We calculated the band gaps of 8 crystals of four elements with TPSS in VASP, and the table summarizes the results. Before these calculations, the structures were relaxed with a different method, rVV10. Unlike the other columns, the mean atomic mass follows from the chemical formula and needs no calculation.

| crystal | structure | band gap (eV) | mean atomic mass (u) |
|---|---|---|---|
| Al5GaAsN5 | P3m1 | 0.0 | 29 |
| Al5InAsN5 | P3m1 | 0.0 | 33 |
| Al4B4AsN7 | Pm | 0.0 | 20 |
| Al4B4PN7 | Pm | 0.3 | 18 |
| GeSb2Te2S2 | R3m | 0.4 | 91 |
| NbPb2SbO6 | Pmm2 | 0.8 | 73 |
| NbPb2BiO6 | Pmm2 | 1.4 | 81 |
| LaNbPb2O6 | Pmm2 | 2.0 | 74 |

NbPb2SbO6 and LaNbPb2O6 have nearly the same mean atomic mass (73 u and 74 u) but clearly different band gaps: 0.8 eV and 2.0 eV. Crystals with a higher mean atomic mass mostly have a larger band gap as well, though this is a tendency and not a strict rule.

Compare Al5GaAsN5 with Al4B4PN7. Although Al5GaAsN5 has the higher mean atomic mass (29 u versus 18 u), its band gap of 0.0 eV is smaller than the 0.3 eV of Al4B4PN7. The mean band gap is 1.4 eV for the 3 crystals that contain lead and 0.1 eV for all others.

Whether all of these crystals can be made is not something these calculations show, and some of them exist only on paper.